**The maximum zone-centre phonon frequency without LO shift, density of states near the Fermi level, minimum optical phonon frequency and volume per atom of selected crystals of space group Cmmm, as calculated**

This data set lists the maximum zone-centre phonon frequency without LO shift, density of states near the Fermi level, minimum optical phonon frequency and volume per atom of 6 crystals of space group Cmmm, all calculated with r2SCAN in GPAW.

| crystal | max. phonon at Γ, no LO shift (cm⁻¹) | DOS within 0.2 eV of the Fermi level (states/eV per atom) | min. optical phonon at Γ (cm⁻¹) | volume per atom (Å³) |
|---|---|---|---|---|
| TiAl3 | 370.7 | 0.5 | 99 | 16.0 |
| TiSi | 368.8 | 0.5 | 141 | 14.4 |
| TaAl3 | 361.3 | 0.5 | 47 | 16.2 |
| TaCr | 236.9 | 0.8 | 212 | 14.9 |
| TiMo | 235.8 | 1.1 | 167 | 15.9 |
| TaGa | 235.5 | 0.4 | 63 | 16.5 |

In general, the minimum optical phonon frequency runs against the volume per atom: where the volume per atom is larger, the minimum optical phonon frequency is usually lower. An example that runs the other way is TaCr, whose volume per atom of 14.9 Å³ is larger than the 14.4 Å³ of TiSi, while its minimum optical phonon frequency, 212 cm⁻¹, is higher than the 141 cm⁻¹ found for TiSi. Of all entries, TaGa has the largest volume per atom, at 16.5 Å³, while TiSi has the smallest volume per atom, at 14.4 Å³.